## Computed outward shift of the neighbours, defect formation energy and maximum shift of a host atom of selected point defects in crystals that contain nitrogen

I calculated the outward shift of the neighbours, defect formation energy and maximum shift of a host atom for 7 point defects in crystals that contain nitrogen with r2SCAN, using VASP 6.6.1, and list the results below.

| crystal | crystal structure | defect | mean outward shift of neighbours (Å) | defect formation energy (eV) | max. shift of a host atom (Å) |
|---|---|---|---|---|---|
| YIn3N4 | Pm-3m | Y vacancy, cell of 31 atoms | 0.1 | 10.3 | 0.07 |
| AlGaInN3 | P3m1 | Al vacancy, cell of 23 atoms | 0.3 | 8.3 | 0.30 |
| AlIn2N3 | P3m1 | Al vacancy (site 2 of 2), cell of 35 atoms | 0.5 | 7.9 | 0.61 |
| Sc3AlN4 | R-3m | N vacancy (next to 6 Sc), cell of 31 atoms | 0.1 | 4.4 | 0.06 |
| TaNbCN | R3m | N vacancy, cell of 27 atoms | −0.1 | 1.7 | 0.08 |
| Ga2AsN | R3m | N vacancy, cell of 27 atoms | −0.2 | 0.5 | 1.62 |
| ZrTaNb2N4 | P-6m2 | Zr-on-Nb antisite, cell of 32 atoms | 0.0 | −1.1 | 0.04 |

Where the outward shift of the neighbours is larger, the defect formation energy tends to be higher too. The Al vacancy in AlIn2N3 and the Y vacancy in YIn3N4 go against this: the Al vacancy in AlIn2N3 has the larger outward shift of the neighbours of the two (0.5 Å against 0.1 Å), yet its defect formation energy is lower (7.9 eV against 10.3 eV). Of all entries, the Y vacancy in YIn3N4 shows the highest defect formation energy (10.3 eV) and the Zr-on-Nb antisite in ZrTaNb2N4 the lowest (−1.1 eV). Averaged over the 3 crystals that contain indium, the defect formation energy is 8.8 eV. For the rest it is 1.4 eV. I treat the defects as neutral and give their energies for atoms exchanged with the pure elements.